Computed interlayer binding energy and mean nearest-neighbour distance of sheets that contain antimony

The table lists interlayer binding energy and mean nearest-neighbour distance for 13 sheets that contain antimony. All values were calculated with PBE+D3(BJ) in VASP.

| crystal | form | binding energy of the two layers (J/m²) | mean nearest-neighbour distance (Å) |
|---|---|---|---|
| BiSbS3 | turned 180°, S over S | 0.198 | 2.7334 |
| BiSbSe3 | turned 180°, Se over Se | 0.219 | 2.8592 |
| ScGeSbSe4 | turned 180°, Se over Se | 0.265 | 2.6730 |
| ScSbTeSe2 | turned 180°, Te over Se | 0.267 | 2.8033 |
| ScSbTe2Se | parallel, Se over Sc | 0.367 | 2.8465 |
| BiSbTe2Se | parallel, Te over Sb | 0.382 | 3.0107 |
| BiSbTe3 | parallel, Te over Sb | 0.384 | 3.0528 |
| ScSbTe3 | parallel, Te over Sb | 0.389 | 2.9236 |
| InSbTeSe2 | parallel, Te over a deeper Se | 0.397 | 2.8514 |
| InSbTe2Se | parallel, Te over In | 0.405 | 2.9308 |
| GaSbTeSe2 | parallel, Se over Se | 0.445 | 2.7634 |
| Sb2Te2Se | parallel, Se over a deeper Te | 0.451 | 2.9517 |
| NbSbC2 | turned 180°, Sb over Sb | 0.484 | 2.0939 |

The interlayer binding energy does not follow the mean nearest-neighbour distance in any clear way here. Compare BiSbSe3 and InSbTeSe2. Their mean nearest-neighbour distance is almost equal: 2.8592 Å and 2.8514 Å. Their interlayer binding energy is not: 0.219 J/m² and 0.397 J/m². The mean interlayer binding energy is 0.387 J/m² for crystals that contain tellurium. There are 9 of them. The remaining crystals average 0.291 J/m².